# Computed values of maximum atomic spin moment, density of states near the Fermi level and work function for films with (110) faces that contain nickel

The table lists the maximum atomic spin moment, density of states near the Fermi level and work function of 8 films with (110) faces that contain nickel, calculated with r2SCAN in the unnamed code. Before these calculations, the structures were relaxed with PBEsol.

\begin{tabular}{lrrrrr}
\hline
crystal & crystal structure & film & max. spin moment of an atom (μB) & DOS within 0.2 eV of the Fermi level (states/eV per atom) & work function (eV) \\
\hline
MnFeCo2Ni2Pt2(110) & – & 8 Å, Fe at the surface & 3.57 & 0.724 & 5.0 \\
Fe5Co4Ni(110) & P4/mmm & 7.9 Å & 3.14 & 0.453 & 4.9 \\
FeNi(110) & P4/mmm & 10.5 Å & 3.13 & 0.740 & 4.6 \\
Fe2CoNi2(110) & I4/mmm & 7.0 Å & 3.12 & 0.952 & 4.6 \\
Fe2CoNiB2(110) & Fmm2 & 5.3 Å & 2.85 & 0.535 & 4.3 \\
CoNiCu(110) & I4mm & 8.7 Å & 2.07 & 0.795 & 4.6 \\
NiAuPd2(110) & – & 8 Å, Au at the surface & 1.05 & 0.944 & 5.2 \\
Ni6PdPt(110) & – & 8 Å, Pt at the surface & 0.94 & 1.015 & 5.0 \\
\hline
\end{tabular}

A larger maximum atomic spin moment is, for the most part, accompanied by a lower density of states near the Fermi level. FeNi(110) and Fe2CoNiB2(110) go against this tendency: FeNi(110) has the larger maximum atomic spin moment of the two (3.13 μB against 2.85 μB), yet its density of states near the Fermi level, 0.740 states/eV per atom, is higher than that of Fe2CoNiB2(110), 0.535 states/eV per atom. Similar maximum atomic spin moments, 3.14 μB and 3.13 μB, go with clearly different densities of states near the Fermi level in Fe5Co4Ni(110) and FeNi(110): 0.453 states/eV per atom and 0.740 states/eV per atom.